**Elastic constant C11, Young's modulus and Poisson's ratio for a set of crystals that contain molybdenum**

The table lists the elastic constant C11, Young's modulus and Poisson's ratio of 10 crystals that contain molybdenum. All values were calculated with PET-OMAD-S in UPET 0.3.1.

| crystal | structure | C11 (GPa) | Young's modulus (GPa) | Poisson's ratio |
|---|---|---|---|---|
| MoGeO4 | I-4m2 | 233.51 | 121 | 0.3722 |
| Mo6SbTe8 | R-3 | 69.55 | 52 | 0.3393 |
| W4Mo3 | I4/mmm | 440.27 | 290 | 0.3281 |
| BaMoO4 | I4_1/a | 91.90 | 63 | 0.3233 |
| HfMoN | P3m1 | 393.19 | 244 | 0.3229 |
| ZrHf2MoN4 | P3m1 | 391.26 | 330 | 0.2849 |
| Mo2SbAs | P-6m2 | 222.60 | 219 | 0.2806 |
| NbMo2CN2 | P3m1 | 518.42 | 429 | 0.2744 |
| Li2MoO4 | spinel | 119.22 | 112 | 0.2669 |
| WMoSi2Ge2 | P4mm | 351.25 | 352 | 0.1954 |

The elastic constant C11 and the Young's modulus tend to rise together. A higher elastic constant C11 mostly goes with a higher Young's modulus. The tendency does not hold for W4Mo3 and WMoSi2Ge2. The elastic constant C11 of W4Mo3 is higher (440.27 GPa, against 351.25 GPa for WMoSi2Ge2). Its Young's modulus is lower (290 GPa, against 352 GPa). The elastic constant C11 ranges from 69.55 GPa for Mo6SbTe8 to 518.42 GPa for NbMo2CN2.